# A table of point defects in crystals that contain mercury with their outward shift of the neighbours and maximum shift of a host atom

The table below listed the outward shift of the neighbours and maximum shift of a host atom of 12 point defects in crystals that contain mercury, all calculated with MACE-MPA-0 in MACE 0.3.16.

```
crystal,crystal structure,defect,mean outward shift of neighbours (Å),max. shift of a host atom (Å)
CsHgF3,P4/mmm,"Hg vacancy, −1.2% biaxial strain in the (001) plane, cell of 29 atoms",0.24,0.4
ZnCdHgS3,P3m1,"Zn vacancy (site 1 of 2), cell of 35 atoms",0.08,0.2
Cd2HgSeS2,P3m1,"Se-on-Hg antisite, +1.6% biaxial strain in the (0001) plane, cell of 24 atoms",0.05,0.2
Li3Mg3Hg2,P-6m2,"Mg-on-Li antisite, cell of 24 atoms",0.03,0.1
Cd5HgSe4S2,P3m1,"S vacancy (next to 1 Cd and 3 Hg), cell of 35 atoms",0.00,1.7
ZnHgS2,R3m,"S vacancy (next to 4 Zn), cell of 31 atoms",-0.01,0.7
Mg3HgTe3S,P3m1,"S vacancy, cell of 31 atoms",-0.06,0.6
KHgSb,P6_3/mmc,"Hg vacancy, cell of 23 atoms",-0.16,0.2
Cd3Hg2S5,R3m,"Cd vacancy (site 3 of 3), cell of 29 atoms",-0.17,0.2
Cd2HgTe3,I-4m2,"Cd vacancy, cell of 29 atoms",-0.19,0.2
Hg2SeS,P3m1,"Se vacancy, −3% biaxial strain in the (0001) plane, cell of 35 atoms",-0.33,0.7
CaHgBi,half-Heusler,"Bi vacancy, cell of 23 atoms",-0.49,0.5
```

The outward shift of the neighbours was largest for the Hg vacancy in CsHgF3 and smallest for the Bi vacancy in CaHgBi, with values of 0.24 Å and −0.49 Å. The maximum shift of a host atom did not follow the outward shift of the neighbours in any clear way here.